Calculations with PBEsol in GPAW 26.7.0 give the change in volume per atom, maximum gap near the Fermi level and distance to the site's neighbours of the 15 fluorine-doped crystals that contain oxygen collected in the table.

| crystal | crystal structure | defect | change in volume (%) | max. gap near the Fermi level (eV) | mean distance to neighbours (Å) |
|---|---|---|---|---|---|
| MgZn5O6 | P3m1 | F-doped, cell of 36 atoms | 1.73 | 0.593 | 2.1728 |
| PbTiO3 | P4mm | F-doped, cell of 30 atoms | -1.70 | 1.813 | 2.0996 |
| Zn4SiGeO8 | P3m1 | F-doped, cell of 28 atoms | 3.44 | 1.500 | 1.6736 |
| Mg3Zn5O8 | Pm | F-doped, cell of 32 atoms | 1.96 | 1.397 | 2.1710 |
| Ge3SnO8 | Cmmm | F-doped, cell of 24 atoms | 3.39 | 0.624 | 2.1091 |
| W3MoO12 | P4 | F-doped, cell of 32 atoms | 2.43 | 0.262 | 2.0038 |
| ZnO | I4/mmm | F-doped, −0.8% biaxial strain in the (001) plane, cell of 32 atoms | 1.69 | 0.451 | 2.2362 |
| La2O3 | P-3m1 | F-doped, cell of 30 atoms | 0.36 | 3.808 | 2.4764 |
| MgZn3O4 | P3m1 | F-doped, cell of 32 atoms | 1.82 | 1.027 | 2.1522 |
| GeO2 | Pnnm | F-doped, −1% biaxial strain in the (100) plane, cell of 24 atoms | 2.47 | 1.396 | 2.0586 |
| Si3GeO8 | C2/m | F-doped, cell of 36 atoms | 2.28 | 2.776 | 1.9628 |
| HfSnO4 | Cmmm | F-doped, cell of 24 atoms | 2.10 | 2.042 | 2.2532 |
| ScAlCu2O4 | P-3m1 | F-doped, cell of 32 atoms | 0.39 | 1.643 | 1.9432 |
| MgZn4O5 | Cm | F-doped, cell of 30 atoms | 1.97 | 0.964 | 2.1730 |
| SiO2 | P4_2/mnm | F-doped, cell of 24 atoms | 4.36 | 4.109 | 1.9746 |

The maximum gap near the Fermi level ranges from 0.262 eV for F-doped W3MoO12 to 4.109 eV for F-doped SiO2. In this table, maximum gap near the Fermi level and distance to the site's neighbours show no clear relation to each other. Averaged over the 3 crystals that contain silicon, the maximum gap near the Fermi level is 2.795 eV. Over the remaining crystals it is 1.335 eV.